Crystals that contain strontium compared by density, minimum direct gap and formation energy

The table lists 9 crystals that contain strontium with their density, minimum direct gap and formation energy. All values come from PBE calculations run in VASP 6.6.1.

| crystal | density (g/cm³) | minimum direct gap (eV) | formation energy (eV/atom) |
|---|---|---|---|
| SrTiCu2Se4 (Ama2) | 4.88 | 1.016 | -0.941 |
| SrTiO3 (Imma) | 4.98 | 1.878 | -3.162 |
| Ba2SrTi3O9 (Pm) | 5.48 | 2.779 | -3.117 |
| Ba2SrTi3O9 (Cmmm) | 5.64 | 1.925 | -3.132 |
| SrYGaO4 (I4mm) | 5.70 | 4.058 | -2.674 |
| BaSrCd4As4 (P-3m1) | 5.90 | 0.146 | -0.639 |
| Ba2SrZr2SnO9 (P3m1) | 6.05 | 4.069 | -2.934 |
| SrCaHf2O6 (Amm2) | 6.83 | 4.249 | -3.336 |
| SrHfO3 (I4/mcm) | 7.50 | 4.125 | -3.403 |

Put the formation energy next to the minimum direct gap. Where the formation energy is higher, the minimum direct gap is mostly smaller. Not every pair follows this. For SrYGaO4, the formation energy is -2.674 eV/atom, above the -3.162 eV/atom of SrTiO3. But the minimum direct gap of SrYGaO4 is 4.058 eV, which is larger than the 1.878 eV of SrTiO3. BaSrCd4As4 has the highest formation energy here, -0.639 eV/atom. SrHfO3 has the lowest, -3.403 eV/atom.

PBE usually gives volumes slightly larger than measured. So its densities come out slightly too low.